The table below gives the density and formation energy of 8 crystals that contain mercury, calculated with r2SCAN in the unnamed plane-wave code.

```
crystal	density (g/cm³)	formation energy (eV/atom)
LiHg2Si2 (P4/mbm)	7.874	0.2666
HgPtTeSe (P4/mmm)	11.158	-0.0382
HgGeS (P3m1)	6.399	-0.1396
Cu2HgSnTe4 (I-42m)	6.561	-0.1905
Hg2TeSe (P3m1)	7.752	-0.2054
Ac4CdHgGe2 (R-3m)	9.042	-0.5312
MgHgH3F (Amm2)	5.701	-0.5924
ZnCd3Hg2O6 (Cm)	8.704	-0.9989
```

The formation energy does not follow the density in any clear way across this set. The highest density in the table belongs to HgPtTeSe, at 11.158 g/cm³, and the lowest to MgHgH3F, at 5.701 g/cm³.